Change in volume per atom and distance to the site's neighbours for point defects in crystals that contain cadmium

The table lists 13 point defects in crystals that contain cadmium with their change in volume per atom and distance to the site's neighbours, calculated with PBEsol in VASP.

\begin{tabular}{lrrrr}
\hline
crystal & crystal structure & defect & change in volume (\%) & mean distance to neighbours (Å) \\
\hline
CdCu2SnO4 & C2/m & 12.5\% Zn & 1.24 & 1.871 \\
Cd2Hg4Te3S3 & P3m1 & 25\% Ga & -1.74 & 2.523 \\
Zn3CdO4 & Pm & Ga-doped, cell of 32 atoms & 0.29 & 1.874 \\
Cd2SeS & P3m1 & 25\% Ga & -2.45 & 2.495 \\
Cd4TeSeS2 & R3m & 6.25\% Al & -0.34 & 2.416 \\
Mg2ZnCdO4 & C2/m & 12.5\% N & 0.82 & 2.178 \\
CdHg5SeS5 & P3m1 & 6.67\% Bi & 2.03 & 2.816 \\
Ca2AlCd2As & P-6 & Pb-doped, cell of 36 atoms & 1.26 & 3.087 \\
MgCdS2 & P3m1 & In-doped, cell of 36 atoms & 1.09 & 2.564 \\
ZnCd2Te3 & P3m1 & Ga-doped, cell of 24 atoms & -0.22 & 2.727 \\
ZnCdO2 & P3m1 & Ga-doped, cell of 36 atoms & 0.19 & 1.900 \\
ZnCdTe2 & P3m1 & Cl-doped, cell of 36 atoms & -0.12 & 2.743 \\
MgZn2Cd3O6 & P3m1 & Ga-doped, cell of 36 atoms & -0.07 & 1.902 \\
\hline
\end{tabular}

Distance to the site's neighbours: maximum for Pb-doped Ca2AlCd2As (3.087 Å), minimum for CdCu2SnO4 with 12.5% Zn (1.871 Å). The change in volume per atom is of no clear help in judging the distance to the site's neighbours for these crystals. CdCu2SnO4 with 12.5% Zn (change in volume per atom 1.24 %, distance to the site's neighbours 1.871 Å) and Pb-doped Ca2AlCd2As (change in volume per atom 1.26 %, distance to the site's neighbours 3.087 Å) match in the one property but not in the other. Mean distance to the site's neighbours: 1.945 Å for the 5 crystals that contain oxygen, 2.671 Å for all others.